## Outward shift of the neighbours, defect formation energy and maximum shift of a host atom across point defects in crystals that contain silicon

Calculations with PBE in Quantum ESPRESSO gave the outward shift of the neighbours, defect formation energy and maximum shift of a host atom listed here. The table holds 9 point defects in crystals that contain silicon.

```json
[
  {"crystal": "Si2Ge5Sn", "crystal structure": "R3m", "defect": "Ge vacancy (site 2 of 5), cell of 31 atoms", "mean outward shift of neighbours (Å)": -0.60, "defect formation energy (eV)": 2.23, "max. shift of a host atom (Å)": 2.111},
  {"crystal": "LuSi2", "crystal structure": "P6/mmm", "defect": "Si vacancy, cell of 35 atoms", "mean outward shift of neighbours (Å)": -0.75, "defect formation energy (eV)": -0.78, "max. shift of a host atom (Å)": 0.748},
  {"crystal": "CrSi2", "crystal structure": "P6_422", "defect": "Si-on-Cr antisite, cell of 27 atoms", "mean outward shift of neighbours (Å)": 0.03, "defect formation energy (eV)": 5.24, "max. shift of a host atom (Å)": 0.213},
  {"crystal": "SiSn7", "crystal structure": "P-43m", "defect": "Sn-on-Si antisite, cell of 32 atoms", "mean outward shift of neighbours (Å)": 0.19, "defect formation energy (eV)": 0.01, "max. shift of a host atom (Å)": 0.190},
  {"crystal": "NiRuSi2", "crystal structure": "Pmn2_1", "defect": "Ru-on-Ni antisite, cell of 32 atoms", "mean outward shift of neighbours (Å)": 0.02, "defect formation energy (eV)": 0.39, "max. shift of a host atom (Å)": 0.115},
  {"crystal": "Si3Ge3N8", "crystal structure": "Pm", "defect": "Si-on-Ge antisite (site 2 of 3), cell of 28 atoms", "mean outward shift of neighbours (Å)": -0.08, "defect formation energy (eV)": -2.50, "max. shift of a host atom (Å)": 0.093},
  {"crystal": "TiSiC2", "crystal structure": "P3m1", "defect": "C vacancy (site 1 of 8), cell of 47 atoms", "mean outward shift of neighbours (Å)": -0.03, "defect formation energy (eV)": 1.03, "max. shift of a host atom (Å)": 0.088},
  {"crystal": "SiC", "crystal structure": "P3m1", "defect": "C vacancy (site 4 of 5), cell of 39 atoms", "mean outward shift of neighbours (Å)": 0.01, "defect formation energy (eV)": 3.44, "max. shift of a host atom (Å)": 0.064},
  {"crystal": "Mg4SiGe", "crystal structure": "P4/mmm", "defect": "Ge vacancy, cell of 23 atoms", "mean outward shift of neighbours (Å)": -0.05, "defect formation energy (eV)": 2.27, "max. shift of a host atom (Å)": 0.048}
]
```

The Ge vacancy in Si2Ge5Sn has the largest maximum shift of a host atom, at 2.111 Å. The Ge vacancy in Mg4SiGe has the smallest, at 0.048 Å. Maximum shift of a host atom does not tell us much about defect formation energy here. There is no clear pattern.

Defect energies are given for neutral defects, with atoms taken from or added to the pure elements.